Listed here are 13 point defects in crystals that contain niobium with their defect formation energy, maximum shift of a host atom and maximum gap near the Fermi level. I obtained every value from PBEsol calculations run in VASP 6.6.1.

| crystal | crystal structure | defect | defect formation energy (eV) | max. shift of a host atom (Å) | max. gap near the Fermi level (eV) |
|---|---|---|---|---|---|
| Li2NbBiO6 | R-3 | Nb vacancy, cell of 39 atoms | 17.83 | 1.092 | 0.30 |
| LaNbO4 | I4_1/a | La vacancy, cell of 23 atoms | 14.83 | 0.413 | 3.73 |
| KNbO3 | Amm2 | Nb vacancy, −1% biaxial strain in the (100) plane, cell of 29 atoms | 13.33 | 1.547 | 1.60 |
| Ta3NbO10 | P1 | O vacancy (site 1 of 10), cell of 27 atoms | 6.42 | 0.193 | 2.11 |
| LiNbO2 | P6_3/mmc | O vacancy, cell of 31 atoms | 5.87 | 0.061 | 1.15 |
| K2TaNbO6 | Pm | O vacancy (site 2 of 5), cell of 29 atoms | 5.43 | 0.227 | 1.83 |
| LiNbO3 | R3c | Li vacancy, cell of 39 atoms | 5.20 | 0.139 | 3.24 |
| Na2TaNbO6 | C2 | Na vacancy (site 2 of 2), cell of 29 atoms | 4.63 | 0.508 | 3.88 |
| LaYNb2O8 | C2 | La-on-Nb antisite (site 1 of 2), cell of 24 atoms | 4.21 | 0.566 | 3.52 |
| YNbGe2O8 | I-4 | Nb interstitial, cell of 25 atoms | 3.33 | 2.290 | 1.79 |
| LiNbZnO4 | P4_122 | O interstitial, cell of 29 atoms | 1.30 | 0.761 | 2.29 |
| Li2TaNbO6 | R3 | H interstitial, cell of 41 atoms | 0.94 | 0.264 | 3.21 |
| Ba3NbAlO7 | I4mm | Li interstitial, cell of 25 atoms | 0.58 | 0.806 | 1.75 |

The defect formation energy ranges from 0.58 eV for the Li interstitial in Ba3NbAlO7 to 17.83 eV for the Nb vacancy in Li2NbBiO6. For these crystals, maximum gap near the Fermi level and defect formation energy appear unrelated.

I treat the defects as neutral and give their energies for atoms exchanged with the pure elements.